Below are the density of states near the Fermi level, defect formation energy, maximum shift of a host atom and outward shift of the neighbours of 6 point defects in crystals that contain oxygen, each calculated with PBEsol using Quantum ESPRESSO.

```
crystal    crystal structure                                       defect  DOS within 0.4 eV of the Fermi level (states/eV per atom)  defect formation energy (eV)  max. shift of a host atom (Å)  mean outward shift of neighbours (Å)
Zr4O                   Pm-3m  Zr vacancy (14-fold site), cell of 39 atoms                                                       0.84                          0.86                          0.078                                −0.004
SrCaRu2O6               Amm2    O vacancy (site 4 of 4), cell of 29 atoms                                                       0.65                          3.64                          0.149                                −0.042
BaTi2As2O             P4/mmm          As-on-Ti antisite, cell of 24 atoms                                                       0.54                          4.19                          0.065                                 0.065
TiNbPb2O6             P4/mmm   O vacancy (next to 2 Nb), cell of 29 atoms                                                       0.29                          5.23                          0.189                                 0.056
TaVO4                   Cmmm                 Ta vacancy, cell of 23 atoms                                                       0.29                          4.43                          0.274                                 0.208
InAuO2                  R-3m          Au-on-In antisite, cell of 28 atoms                                                       0.28                          5.06                          0.069                                 0.069
```

The largest outward shift of the neighbours in the table belongs to the Ta vacancy in TaVO4, at 0.208 Å, and the smallest to the O vacancy in SrCaRu2O6, at −0.042 Å. I see a tendency for a higher density of states near the Fermi level to go with a smaller outward shift of the neighbours. It is not without exceptions. Compare the Zr vacancy in Zr4O with the O vacancy in SrCaRu2O6: the Zr vacancy in Zr4O has the higher density of states near the Fermi level (0.84 states/eV per atom versus 0.65 states/eV per atom), but an outward shift of the neighbours (−0.004 Å) that is larger than that of the O vacancy in SrCaRu2O6 (−0.042 Å). I treat the defects as neutral, with energies for exchange of atoms with the pure elements.